Computed values of mean nearest-neighbour distance and density of states near the Fermi level for crystals that contain gold

The table below lists the mean nearest-neighbour distance and density of states near the Fermi level of 10 crystals that contain gold, as I calculated them with WC in GPAW.

```
crystal     structure  mean nearest-neighbour distance (Å)  DOS within 0.2 eV of the Fermi level (states/eV per atom)
LuAu        CsCl type                                 3.02                                                      0.477
Au3Sn      Cu3Au type                                 2.98                                                      0.365
MgAu3      Cu3Au type                                 2.90                                                      0.319
GaAu3      Cu3Au type                                 2.89                                                      0.376
InAuSn   half-Heusler                                 2.86                                                      0.350
In2Au    antifluorite                                 2.83                                                      0.349
LiAu        CsCl type                                 2.67                                                      0.244
AuSi        NiAs type                                 2.63                                                      0.387
Al2Au    antifluorite                                 2.61                                                      0.303
Ti3Au           Pm-3n                                 2.60                                                      0.971
```

There is no clear tendency linking the mean nearest-neighbour distance with the density of states near the Fermi level among these crystals.